## Table of crystals that contain palladium with their volume per atom and Fermi velocity

Below you'll find volume per atom and Fermi velocity for 10 crystals that contain palladium. These are calculated values (BEEF-vdW, run in VASP).

| crystal | structure | volume per atom (Å³) | mean Fermi velocity (×10⁵ m/s) |
|---|---|---|---|
| AlCuPd2 | Heusler | 14.25 | 7.4 |
| CuPd2Ge | Heusler | 14.67 | 6.6 |
| Pd3Pt | Cu3Au type | 15.74 | 2.4 |
| TiPd | Pmma | 15.91 | 2.7 |
| InCuPd2 | Heusler | 16.20 | 8.0 |
| CuPd2Sn | Heusler | 16.24 | 8.8 |
| AuPd3 | I4/mmm | 16.45 | 2.1 |
| TaPd | P4/mmm | 16.57 | 4.9 |
| Pd3Sn | Fm-3m | 16.90 | 8.0 |
| AuPd | CsCl type | 17.25 | 4.1 |

The volume per atom ranges from 14.25 Å³ for AlCuPd2 up to 17.25 Å³ for AuPd. Comparing the Fermi velocity with the volume per atom across the table, there is no clear pattern. Taking the 4 crystals that contain copper as one group, their mean volume per atom is 15.34 Å³, while the other crystals average 16.47 Å³.